Computed minimum direct gap and lattice thermal conductivity at 300 K for crystals of space group Imm2 that contain sulfur

What follows are the calculated minimum direct gap and lattice thermal conductivity at 300 K of 10 crystals of space group Imm2 that contain sulfur. The method was r2SCAN, and the program was the unnamed code. Unlike the other columns, the mean atomic mass is not a calculated value. It is read off the formula.

```
crystal    minimum direct gap (eV)  mean atomic mass (u)  lattice thermal conductivity at 300 K (W/(m K))
Al2Se2S                       2.75                 48.79                                               13
Zn2CdS3                       2.14                 56.56                                               13
MgCd2SeS2                     2.07                 65.37                                                8
Ga2Se2S                       1.88                 65.89                                               10
ZnCd2SeS2                     1.58                 72.22                                                9
Zn3TeSeS                      1.61                 72.46                                               12
ZnCdHgS3                      1.05                 79.09                                                2
BeHg2S3                       0.90                 84.40                                                1
MgHg2S3                       0.94                 86.94                                                1
Cd3TeSeS                      0.96                 95.98                                                5
```

The minimum direct gap and the mean atomic mass mostly pull in opposite directions. A larger minimum direct gap usually comes with a lower mean atomic mass. Cd3TeSeS and BeHg2S3 break the pattern. The minimum direct gap of Cd3TeSeS, 0.96 eV, is larger than the 0.90 eV of BeHg2S3. Even so, its mean atomic mass is higher: 95.98 u against 84.40 u.